### The mean nearest-neighbour distance, minimum direct gap and ionisation energy of films with (11-20) faces

The table below lists the mean nearest-neighbour distance, minimum direct gap and ionisation energy of 9 films with (11-20) faces, all calculated with PBE in GPAW.

```
crystal	crystal structure	film	mean nearest-neighbour distance (Å)	minimum direct gap (eV)	ionisation energy (eV)
GaAlAs2(11-20)	R3m	6.1 Å	2.475	0.5	5.2
GeSn2Te2Se(11-20)	P3m1	8.7 Å	2.801	0.8	4.7
HfSiC2(11-20)	R3m	8.3 Å	1.942	0.8	3.8
InSb(11-20)	wurtzite	7.0 Å	2.848	1.1	4.9
In2SbP(11-20)	P3m1	4.4 Å	2.590	1.6	5.2
AlAs(11-20)	wurtzite	10.1 Å	2.456	1.8	5.4
HgCdTe2(11-20)	P3m1	4.7 Å	2.771	1.9	5.4
Al2AsP(11-20)	P3m1	4.0 Å	2.343	2.3	5.8
CsRbI2(11-20)	–	11 Å, Rb at the surface	3.678	3.4	5.2
```

The ionisation energy and the minimum direct gap mostly go up together in this table: a higher ionisation energy usually comes with a larger minimum direct gap. Not all crystals follow this pattern. The ionisation energy is higher for AlAs(11-20) (5.4 eV) than for CsRbI2(11-20) (5.2 eV), whereas the minimum direct gap of AlAs(11-20) (1.8 eV) is smaller than that of CsRbI2(11-20) (3.4 eV).

GaAlAs2(11-20) and InSb(11-20) also go against the trend: GaAlAs2(11-20) has the higher ionisation energy (5.2 eV against 4.9 eV), yet its minimum direct gap of 0.5 eV is smaller than the 1.1 eV of InSb(11-20). Of all the crystals in the table, CsRbI2(11-20) has the largest minimum direct gap at 3.4 eV, while GaAlAs2(11-20) has the smallest minimum direct gap at 0.5 eV.